# Crystals that contain cadmium: net spin moments per atom

For 10 crystals that contain cadmium, we calculated the net spin moments per atom with BLYP as implemented in SIESTA. All structures were first relaxed with PBEsol, a method other than the one used here. The mean atomic mass in the table is not a result of the calculations. It follows directly from the chemical formula.

\begin{tabular}{lrrr}
\hline
crystal & structure & net moment per atom (μB) & mean atomic mass (u) \\
\hline
Cr2CdSe4 & spinel & 0.86 & 76.04 \\
Cr2CdS4 & spinel & 0.86 & 49.23 \\
Cr2CdTe4 & spinel & 0.85 & 103.83 \\
Cd2Co3Ni3N2 & P-4m2 & 0.37 & 60.57 \\
Cd2Co3Ni3N2 & P4mm & 0.34 & 60.57 \\
Cd2Co3Ni3N2 & Pmmm & 0.32 & 60.57 \\
CdNi2O4 & spinel & 0.29 & 41.97 \\
CdNi2O4 & I4\_1/amd & 0.29 & 41.97 \\
CdNi2O4 & I4\_1/a & 0.28 & 41.97 \\
Ca2CdNiO6 & P4/mmm & 0.17 & 34.73 \\
\hline
\end{tabular}

On the whole, the mean atomic mass and the net spin moment per atom rise together, with a higher mean atomic mass mostly matching a larger net spin moment per atom. The tendency does not hold for Cd2Co3Ni3N2 (P-4m2) and Cr2CdS4. Although Cd2Co3Ni3N2 (P-4m2) has a higher mean atomic mass, 60.57 u compared with 49.23 u, its net spin moment per atom of 0.37 μB is smaller than the 0.86 μB of Cr2CdS4. Averaged over the 3 crystals that contain chromium, the net spin moment per atom is 0.86 μB, against 0.29 μB for the rest.